**Effective electron mass and band gap of crystals that contain tantalum**

Here are 8 crystals that contain tantalum with their effective electron mass and band gap. The values come from LDA calculations run in VASP 6.6.1. These runs start from structures that PBEsol had already relaxed. Mean atomic mass comes from the formula alone, not from the calculations.

```
crystal    structure  mean atomic mass (u)  electron mass (mₑ)  band gap (eV)
LaLuTa2O8         C2                 66.98                1.41           3.84
Li2TaNbO6        R-3                 38.37                0.60           2.81
LaYTa2O8          P2                 59.81                1.68           3.84
LuTaO4          Pnc2                 69.99                1.27           3.61
Ba2YTaO6      P4/mmm                 64.05                0.57           2.41
LaYTa2O8          C2                 59.81                1.30           3.90
ScTaO4          Pnc2                 48.32                1.34           3.51
TaSbO5          Amm2                 54.67                0.47           1.17
```

On the whole, band gap goes up with effective electron mass: where the effective electron mass is larger, the band gap tends to be larger too. This does not hold for LaLuTa2O8 and LaYTa2O8 (C2), though: the effective electron mass of LaLuTa2O8 is larger (1.41 mₑ compared with 1.30 mₑ), yet its band gap is smaller than that of LaYTa2O8 (C2) (3.84 eV compared with 3.90 eV). LaYTa2O8 (P2) has the largest effective electron mass in the table at 1.68 mₑ, and TaSbO5 the smallest at 0.47 mₑ. Splitting the table: 3 crystals contain lanthanum, and their mean effective electron mass is 1.46 mₑ, against 0.85 mₑ for the remaining ones. Measured band gaps are usually larger than those calculated with LDA.